Computed density of states near the Fermi level and Fermi velocity for crystals of two elements

I've put the density of states near the Fermi level and Fermi velocity of 10 crystals of two elements into the table below. The figures come from PBEsol calculations run in GPAW with local orbitals. These calculations start from structures relaxed earlier with r2SCAN. Just to be clear, the mean atomic masses are not computed results but are simply derived from the formulae.

| crystal | structure | DOS within 0.2 eV of the Fermi level (states/eV per atom) | mean atomic mass (u) | mean Fermi velocity (×10⁵ m/s) |
|---|---|---|---|---|
| InAg3 | Cu3Au type | 0.3 | 109.61 | 12.0 |
| AuSn | P2_1/m | 0.4 | 157.84 | 10.4 |
| ScS | rock salt | 0.5 | 38.51 | 7.2 |
| AlRu | CsCl type | 0.8 | 64.03 | 5.6 |
| MoC | WC type | 0.2 | 53.98 | 5.6 |
| CoP | NiAs type | 0.6 | 44.95 | 5.0 |
| CdSe | rock salt | 0.3 | 95.69 | 4.0 |
| CoP | WC type | 0.7 | 44.95 | 3.9 |
| PtIr | CsCl type | 1.5 | 193.65 | 3.6 |
| ZnS | rock salt | 0.2 | 48.72 | 3.5 |

Of all the crystals here, InAg3 has the highest Fermi velocity (12.0 ×10⁵ m/s) and ZnS the lowest (3.5 ×10⁵ m/s). The Fermi velocity does not follow the density of states near the Fermi level in any clear way in this set.